The table lists minimum direct gaps for 15 crystals that contain lithium, calculated with PW91 in VASP 6.6.1. These calculations use structures relaxed earlier with PBEsol. The atomic mass column needs no calculation. Each value derives from the formula.

```
crystal	structure	mean atomic mass (u)	minimum direct gap (eV)
KLiBi2O6	R3	56	0.4
NaLiBi2O6	R3	54	0.7
LiTaS3	Amm2	57	1.3
Cs2LiInCl6	P4/mmm	60	1.3
Rb2LiInCl6	P4/mmm	51	1.5
LiInTl2Cl6	P4/mmm	74	1.7
K2LiInCl6	P4/mmm	41	1.7
LiGaS2	P-3m1	35	2.1
LiAlBr4	Cmmm	59	2.5
Li2NbSbO6	R-3	32	3.4
LiTaO3	R3c	47	3.8
LiTaO3	Cmcm	47	3.8
LiAlO2	P4_12_12	16	4.8
Li8HfO6	R-3	22	5.8
Na2Li3F5	I4/mmm	16	7.1
```

Sorting by minimum direct gap roughly reverses the order by mean atomic mass: the larger the minimum direct gap, the lower the mean atomic mass, on the whole. Exceptions exist, among them LiInTl2Cl6 and NaLiBi2O6. The minimum direct gap of LiInTl2Cl6 is larger (1.7 eV versus 0.7 eV), while its mean atomic mass is higher (74 u versus 54 u). The largest minimum direct gap belongs to Na2Li3F5 (7.1 eV), the smallest to KLiBi2O6 (0.4 eV).